Results for crystals of space group P3m1 that contain carbon: maximum zone-centre phonon frequency without LO shift, lattice parameter a and minimum optical phonon frequency

Calculations with PBEsol in VASP were carried out for 7 crystals of space group P3m1 that contain carbon, and the resulting maximum zone-centre phonon frequency without LO shift, lattice parameter a and minimum optical phonon frequency are collected below.

| crystal | max. phonon at Γ, no LO shift (cm⁻¹) | a (Å) | min. optical phonon at Γ (cm⁻¹) |
|---|---|---|---|
| Si7SnC8 | 931.0 | 3.139 | 77.97 |
| ZrSi4C5 | 905.3 | 3.165 | 49.96 |
| CrWCN | 725.8 | 2.803 | 229.87 |
| TiMoC | 672.4 | 2.988 | 178.78 |
| Hf2NbC2N | 638.9 | 3.204 | 110.90 |
| NbMoSiC | 636.0 | 2.973 | 175.30 |
| SrSnCO | 516.6 | 3.742 | 83.33 |

- Crystals with a higher minimum optical phonon frequency tend to have a smaller lattice parameter a, though not without exceptions.
- The tendency does not hold for Hf2NbC2N compared with Si7SnC8. With minimum optical phonon frequency values of 110.90 cm⁻¹ and 77.97 cm⁻¹, their lattice parameters a are 3.204 Å and 3.139 Å, so the lattice parameter a of Hf2NbC2N is larger.
- Values of the lattice parameter a range from 2.803 Å for CrWCN to 3.742 Å for SrSnCO.